Point defects in crystals that contain rhenium: distance to the site's neighbours, substitution energy, density of states near the Fermi level and change in volume per atom

The table lists the distance to the site's neighbours, substitution energy, density of states near the Fermi level and change in volume per atom of 11 point defects in crystals that contain rhenium. All values were calculated with r2SCAN in the unnamed code.

```
crystal     crystal structure                                                                defect  mean distance to neighbours (Å)  substitution energy (eV)  DOS within 0.4 eV of the Fermi level (states/eV per atom)  change in volume (%)
ThReB4                   Cmmm                                            Fe-doped, cell of 24 atoms                             2.43                       0.4                                                      0.238                -0.664
Re3MoTe4S4                R3m                                            Sb-doped, cell of 48 atoms                             2.66                       2.9                                                      0.265                 3.048
TiReSi                  P-62m                                            Ag-doped, cell of 27 atoms                             2.50                       2.2                                                      0.314                 1.041
ReB2                 P6_3/mmc                                            Se-doped, cell of 24 atoms                             2.09                       5.2                                                      0.146                 5.042
ReMoTe2S2                Imm2                                            As-doped, cell of 24 atoms                             2.48                       1.5                                                      0.443                 0.278
Re3MoO12               P4/mmm                                             F-doped, cell of 32 atoms                             1.98                      -1.1                                                      0.223                 0.499
Re3SnTe4S4                R3m                                             P-doped, cell of 48 atoms                             2.38                       0.7                                                      0.400                 0.072
ReO3                   P6_322  Ta-doped, +1.5% biaxial strain in the (0001) plane, cell of 24 atoms                             1.98                      -4.1                                                      0.246                 1.493
ReMoO6                   P4mm                                            Nb-doped, cell of 32 atoms                             1.98                      -2.1                                                      0.157                 1.953
TaRe                     Cmmm                                            Hf-doped, cell of 32 atoms                             2.79                       0.2                                                      0.461                 0.406
NbReSi                  P-62m                                            As-doped, cell of 27 atoms                             2.58                       1.2                                                      0.444                 1.368
```

The distance to the site's neighbours largely follows the density of states near the Fermi level. Crystals with a higher density of states near the Fermi level mostly show a larger distance to the site's neighbours. As-doped ReMoTe2S2 and Sb-doped Re3MoTe4S4 go against this trend. The density of states near the Fermi level of As-doped ReMoTe2S2 is higher (0.443 states/eV per atom against 0.265 states/eV per atom). Yet its distance to the site's neighbours is smaller: 2.48 Å against 2.66 Å. For the 3 crystals that contain oxygen, the distance to the site's neighbours averages 1.98 Å. The remaining crystals average 2.49 Å.

Only neutral defects are considered. The pure elements serve as the reservoirs for exchanged atoms.